# Table: density, mean nearest-neighbour distance and band gap of crystals of space group Imm2 that contain nitrogen

Below are 15 crystals of space group Imm2 that contain nitrogen with their density, mean nearest-neighbour distance and band gap. All values were calculated with PBEsol in GPAW 26.7.0.

| crystal | density (g/cm³) | mean nearest-neighbour distance (Å) | band gap (eV) |
|---|---|---|---|
| WMoN2 | 12.8 | 2.153 | 0.000 |
| TaMoN2 | 12.3 | 2.171 | 0.000 |
| TaVN2 | 11.2 | 2.125 | 0.000 |
| Hf2TiCN2 | 11.1 | 2.202 | 0.000 |
| TiTaNbN3 | 10.0 | 2.134 | 0.000 |
| ZrHf2TiVN5 | 9.7 | 2.153 | 0.000 |
| Nb2CN | 8.1 | 2.212 | 0.000 |
| In3AsN2 | 6.6 | 2.236 | 0.000 |
| YAlInN3 | 6.4 | 2.175 | 1.399 |
| Si3Ge3N8 | 5.4 | 1.861 | 2.086 |
| YScAlN3 | 4.9 | 2.155 | 0.479 |
| YScBN3 | 4.5 | 1.917 | 0.766 |
| Al2B3N5 | 3.4 | 1.637 | 2.869 |
| Si2N2O | 2.7 | 1.679 | 4.791 |
| Na3PN2O6 | 2.2 | 1.611 | 2.333 |

The table suggests that the density tends to be lower in crystals whose band gap is larger, at least as a rule. Take YAlInN3 and YScAlN3, which do not fit: the band gap of YAlInN3 is larger (1.399 eV, against 0.479 eV for YScAlN3), whilst its density is higher (6.4 g/cm³, against 4.9 g/cm³). The density ranges from 2.2 g/cm³ for Na3PN2O6 up to 12.8 g/cm³ for WMoN2. The 3 crystals that contain tantalum have a mean density of 11.2 g/cm³, compared with 6.5 g/cm³ for the rest.